**Table of change in volume per atom, substitution energy and distance to the site's neighbours for vanadium-doped crystals**

Below are change in volume per atom, substitution energy and distance to the site's neighbours of 13 vanadium-doped crystals. All values were calculated in UPET with PET-OMAD-S.

| crystal | crystal structure | defect | change in volume (%) | substitution energy (eV) | mean distance to neighbours (Å) |
|---|---|---|---|---|---|
| TaNbCr4 | F-43m | V-doped, cell of 24 atoms | -1.227 | 0.461 | 2.841 |
| Ta2NbAl9 | Fmmm | V-doped, cell of 36 atoms | -0.777 | 0.216 | 2.774 |
| TaNbAl12Mo2 | Pmmm | V-doped, cell of 32 atoms | -0.320 | -0.078 | 2.752 |
| Pd | fcc | V-doped, cell of 27 atoms | -0.613 | -1.782 | 2.688 |
| ZrW2 | cubic Laves | V-doped, cell of 24 atoms | -0.731 | 0.135 | 2.648 |
| NbSi2 | P6_422 | V-doped, cell of 27 atoms | -1.415 | 0.407 | 2.640 |
| Ti5Si3 | P6_3/mcm | V-doped, cell of 48 atoms | -0.573 | 0.099 | 2.550 |
| ZrB2 | P6/mmm | V-doped, cell of 24 atoms | -2.812 | 1.518 | 2.460 |
| HfTiCN | I-4m2 | V-doped, cell of 32 atoms | -0.487 | 1.553 | 2.205 |
| NbC | rock salt | V-doped, cell of 32 atoms | -1.163 | 0.600 | 2.171 |
| Ti3Ta3Si2C4 | P3m1 | V-doped, cell of 48 atoms | -0.783 | 0.592 | 2.164 |
| Zr3O | P6_322 | V-doped, cell of 24 atoms | -2.009 | 1.257 | 2.085 |
| WMoO6 | P4cc | V-doped, cell of 32 atoms | -0.644 | 0.617 | 1.826 |

V-doped HfTiCN has the highest substitution energy (1.553 eV), V-doped Pd the lowest substitution energy (-1.782 eV). A higher substitution energy tends to go with a smaller distance to the site's neighbours, with some exceptions. V-doped TaNbCr4 is an exception: its substitution energy is higher than that of V-doped Ti5Si3 (0.461 eV against 0.099 eV), yet its distance to the site's neighbours is larger (2.841 Å against 2.550 Å).

Only neutral defects are considered, and atoms are exchanged with the pure elements.